### Calculated mean nearest-neighbour distance, density and formation energy of crystals of space group P2_1/m

Consider the following 20 crystals of space group P2_1/m. Their mean nearest-neighbour distance, density and formation energy were calculated using MACE 0.3.16 at the MACE-MPA-0+D3(BJ) level, and the results are given in the table.

```json
[
  {"crystal": "LaLuO3", "mean nearest-neighbour distance (Å)": 2.24, "density (g/cm³)": 8.42, "formation energy (eV/atom)": -3.748},
  {"crystal": "ZrHfO4", "mean nearest-neighbour distance (Å)": 2.07, "density (g/cm³)": 8.17, "formation energy (eV/atom)": -3.662},
  {"crystal": "Sc2Si2O7", "mean nearest-neighbour distance (Å)": 1.70, "density (g/cm³)": 3.43, "formation energy (eV/atom)": -3.337},
  {"crystal": "TaNbO5", "mean nearest-neighbour distance (Å)": 1.90, "density (g/cm³)": 5.89, "formation energy (eV/atom)": -2.854},
  {"crystal": "ScHO2", "mean nearest-neighbour distance (Å)": 1.55, "density (g/cm³)": 3.56, "formation energy (eV/atom)": -2.811},
  {"crystal": "HfSnO4", "mean nearest-neighbour distance (Å)": 2.06, "density (g/cm³)": 8.71, "formation energy (eV/atom)": -2.776},
  {"crystal": "HfGeO4", "mean nearest-neighbour distance (Å)": 1.87, "density (g/cm³)": 7.76, "formation energy (eV/atom)": -2.735},
  {"crystal": "BaSeO3", "mean nearest-neighbour distance (Å)": 1.94, "density (g/cm³)": 4.92, "formation energy (eV/atom)": -2.134},
  {"crystal": "MgSnO2", "mean nearest-neighbour distance (Å)": 2.04, "density (g/cm³)": 4.66, "formation energy (eV/atom)": -2.000},
  {"crystal": "ThS3", "mean nearest-neighbour distance (Å)": 2.47, "density (g/cm³)": 5.60, "formation energy (eV/atom)": -1.654},
  {"crystal": "CsAsH2O4", "mean nearest-neighbour distance (Å)": 1.50, "density (g/cm³)": 3.60, "formation energy (eV/atom)": -1.578},
  {"crystal": "HfS3", "mean nearest-neighbour distance (Å)": 2.33, "density (g/cm³)": 5.78, "formation energy (eV/atom)": -1.380},
  {"crystal": "CdSnO2", "mean nearest-neighbour distance (Å)": 2.14, "density (g/cm³)": 6.49, "formation energy (eV/atom)": -1.279},
  {"crystal": "Hf2TeSe3", "mean nearest-neighbour distance (Å)": 2.70, "density (g/cm³)": 7.82, "formation energy (eV/atom)": -1.232},
  {"crystal": "BaCSIN", "mean nearest-neighbour distance (Å)": 2.09, "density (g/cm³)": 3.95, "formation energy (eV/atom)": -1.083},
  {"crystal": "ScAlInN3", "mean nearest-neighbour distance (Å)": 2.14, "density (g/cm³)": 5.90, "formation energy (eV/atom)": -1.052},
  {"crystal": "Si2GeN4", "mean nearest-neighbour distance (Å)": 1.75, "density (g/cm³)": 3.96, "formation energy (eV/atom)": -0.924},
  {"crystal": "RbHfAgTe3", "mean nearest-neighbour distance (Å)": 2.94, "density (g/cm³)": 6.83, "formation energy (eV/atom)": -0.759},
  {"crystal": "Ge2SiN4", "mean nearest-neighbour distance (Å)": 1.78, "density (g/cm³)": 4.63, "formation energy (eV/atom)": -0.564},
  {"crystal": "GeSn2N4", "mean nearest-neighbour distance (Å)": 1.92, "density (g/cm³)": 5.69, "formation energy (eV/atom)": 0.043}
]
```

The density does not follow the formation energy in any obvious way here. Looking down the formation energy column, the values run from −3.748 eV/atom for LaLuO3 up to 0.043 eV/atom for GeSn2N4. We cannot tell from such calculations whether every crystal here can be made, and some are known only on paper.